**Effective hole mass and band gap of crystals that contain yttrium**

Below you will find 8 crystals that contain yttrium, together with their effective hole mass and band gap. These numbers were calculated using FLEUR and LDA (VWN). Before these calculations, the crystal structures were relaxed with a different method, r2SCAN. The mean atomic mass is fixed by the formula alone, so it does not depend on the calculations.

```
crystal,structure,hole mass (mₑ),band gap (eV),mean atomic mass (u)
YAlO3,cubic perovskite,0.734,2.8,32.78
YScGaN3,Imm2,0.455,0.8,40.93
Na2LaYO4,C2/m,1.472,3.8,42.22
LaYMgO4,I4mm,1.432,2.7,45.16
Y2ScInN4,Cm,0.595,0.9,49.20
Y6ScInN8,R-3m,0.633,0.3,50.33
Lu2Y3AlO9,P31m,1.034,4.3,52.51
LaLuYScO6,R3,1.309,3.8,54.37
```

As a rule, crystals with a larger band gap also have a larger effective hole mass, though there are exceptions. Not every pair follows this. The effective hole mass of Lu2Y3AlO9 (1.034 mₑ) is smaller than that of LaYMgO4 (1.432 mₑ), even though Lu2Y3AlO9 has a larger band gap, 4.3 eV against 2.7 eV. Averaged over the 3 crystals that contain lanthanum, the effective hole mass is 1.404 mₑ, compared with 0.690 mₑ for the remaining crystals.